For 7 point defects in crystals that contain germanium we have calculated the change in volume per atom and distance to the site's neighbours with PBE, using GPAW, and the results are collected in the following table.

```
crystal   crystal structure                                              defect  change in volume (%)  mean distance to neighbours (Å)
Si5GeN8                 I-4                          Sb-doped, cell of 28 atoms                 4.843                            2.115
Si3Ge5                   Cm                           P-doped, cell of 32 atoms                -0.353                            2.419
Ti4Si3Ge               P2/m     8.33% Al, −1% biaxial strain in the (001) plane                 0.446                            2.758
GeSeS                    Cc                                            12.5% Ga                -2.012                            2.386
Si2GeC                  R3m                                             14.3% P                -0.534                            2.059
Si3Ge                   R3m  12.5% As, +4.5% biaxial strain in the (0001) plane                -0.915                            2.509
Ge3N4                 I-43d                           S-doped, cell of 28 atoms                 5.484                            2.270
```

The distance to the site's neighbours is largest for Ti4Si3Ge with 8.33% Al, where it reaches 2.758 Å, and smallest for Si2GeC with 14.3% P, where it comes to 2.059 Å. Comparing the change in volume per atom with the distance to the site's neighbours, we find no clear pattern connecting the two for these crystals.